# Table of band gap, Young's modulus and volume per atom for crystals with the wurtzite structure

This table covers 9 crystals with the wurtzite structure. Their band gap, Young's modulus and volume per atom were calculated with PBE+D3 using GPAW.

\begin{tabular}{lrrr}
\hline
crystal & band gap (eV) & Young's modulus (GPa) & volume per atom (Å³) \\
\hline
InSb & 0.000 & 52.14 & 35.154 \\
CdTe & 0.768 & 34.16 & 34.462 \\
AlSb & 0.999 & 74.01 & 29.530 \\
GaSb & 0.000 & 73.26 & 29.297 \\
CdSe & 0.638 & 36.92 & 28.375 \\
ZnTe & 1.309 & 59.62 & 28.304 \\
GaAs & 0.289 & 100.08 & 23.493 \\
AlAs & 1.741 & 98.39 & 23.176 \\
ZnS & 2.226 & 90.00 & 19.500 \\
\hline
\end{tabular}

In most cases, a crystal whose volume per atom is larger has a lower Young's modulus. Against the trend, AlSb combines a larger volume per atom than CdSe (29.530 Å³ versus 28.375 Å³) with a higher Young's modulus (74.01 GPa versus 36.92 GPa). With each step down the group, the Young's modulus decreases: AlSb 74.01 GPa, GaSb 73.26 GPa, InSb 52.14 GPa.